**Calculated Young's modulus and Poisson's ratio of crystals that contain nickel**

We calculated the Young's modulus and Poisson's ratio for 8 crystals that contain nickel and collected the results in the table below. The method was PET-OMat-S, and the program was UPET.

| crystal | structure | Young's modulus (GPa) | Poisson's ratio |
|---|---|---|---|
| Al3NiIrRu | P3m1 | 232.3 | 0.30 |
| Co2Ni2PdPt3 | Amm2 | 230.2 | 0.28 |
| MnFeCo2Ni2Pt2 | P4mm | 223.2 | 0.29 |
| Ti7NiSi8 | Pm | 184.6 | 0.28 |
| NiCu | P4/mmm | 180.0 | 0.33 |
| Al4CoNiIr2 | P4/mmm | 150.8 | 0.37 |
| Al2NiCu4 | R3m | 118.9 | 0.34 |
| NiSe | P4_2/mmc | 47.5 | 0.40 |

As a rule, a higher Young's modulus went along with a lower Poisson's ratio in this table. The rule was a tendency, and it had exceptions. The trend did not hold for every pair. Al3NiIrRu had the higher Young's modulus (232.3 GPa against 184.6 GPa), yet its Poisson's ratio (0.30) was higher than that of Ti7NiSi8 (0.28).